### Band gaps for a set of crystals of space group C2 that contain phosphorus

The table below lists the band gaps of 6 crystals of space group C2 that contain phosphorus, calculated with r2SCAN+rVV10 in VASP. The calculations were performed on crystal structures that had first been relaxed with PBEsol. The mean atomic mass listed in the table is not a result of the calculations but follows directly from the chemical formula.

```
crystal    mean atomic mass (u)  band gap (eV)
AuAsP2O7                  40.53           2.36
AuAsP2S7                  50.75           1.14
TaNb3P4                   72.95           0.00
TaNb2P3                   76.61           0.00
AuAsP2Se7                 80.60           0.66
Ta3NbP4                   94.96           0.00
```

In the sequence AuAsP2O7 2.36 eV, AuAsP2S7 1.14 eV, AuAsP2Se7 0.66 eV, where only one element changes down a group, each step brings a fall in the band gap. The band gap and the mean atomic mass tend to move in opposite directions: crystals with a larger band gap mostly show a lower mean atomic mass. AuAsP2Se7 departs from this tendency: its band gap is larger than that of TaNb3P4 (0.66 eV against 0.00 eV), yet its mean atomic mass is higher (80.60 u against 72.95 u). Among the 3 crystals that contain niobium, the band gap averages 0.00 eV, whereas the remaining crystals average 1.39 eV.